Mean nearest-neighbour distance and work function across a set of single layers

Using CP2K with rev-vdW-DF2, the mean nearest-neighbour distance and work function were calculated for 8 single layers, and the results are gathered in the table.

| crystal | mean nearest-neighbour distance (Å) | work function (eV) |
|---|---|---|
| NaC12 | 1.587 | 3.8 |
| PtTe | 2.653 | 4.6 |
| NbMoTe4 | 2.801 | 5.0 |
| PtSe | 2.469 | 5.0 |
| NbWTe3S | 2.616 | 5.1 |
| PtS | 2.333 | 5.3 |
| HfNbS4 | 2.505 | 5.7 |
| TaSnS4 | 2.497 | 6.0 |

- The work function spans from 3.8 eV for NaC12 up to 6.0 eV for TaSnS4.
- The mean nearest-neighbour distance does not follow the work function in any clear way across this set.
- Taken as a group, the 4 crystals that contain sulfur show a mean work function of 5.5 eV. For the remaining crystals the mean is 4.6 eV.